**Computed electron affinity, surface energy and minimum direct gap of films that contain aluminium**

The table lists electron affinity, surface energy and minimum direct gap for 8 films that contain aluminium, all calculated with PBEsol in Quantum ESPRESSO.

| crystal | crystal structure | film | electron affinity (eV) | surface energy (J/m²) | minimum direct gap (eV) |
|---|---|---|---|---|---|
| AlPO4(100) | I-4 | 5.1 Å | 2.698 | 0.52 | 5.7 |
| Sc2AlGaN4(110) | P4/mmm | 10.8 Å | 3.380 | 1.08 | 0.4 |
| AlB3N4(11-20) | P3m1 | 6.7 Å | 3.135 | 1.12 | 2.3 |
| GaAlN2(11-20) | R3m | 6.3 Å | 3.775 | 2.16 | 2.2 |
| Al2In2As3P(010) | Cm | 10.3 Å | 4.361 | 0.68 | 1.2 |
| GaAl3N4(010) | Cm | 4.7 Å | 3.648 | 2.35 | 1.8 |
| Y3AlN4(11-20) | R-3m | 5.0 Å | 2.908 | 2.38 | 0.2 |
| NbAlO4(010) | P2_12_12 | 9.9 Å | 4.230 | 1.24 | 2.4 |

No clear relation between electron affinity and minimum direct gap was found in this table. At the top of the range in electron affinity stood Al2In2As3P(010) with 4.361 eV, and at the bottom AlPO4(100) with 2.698 eV.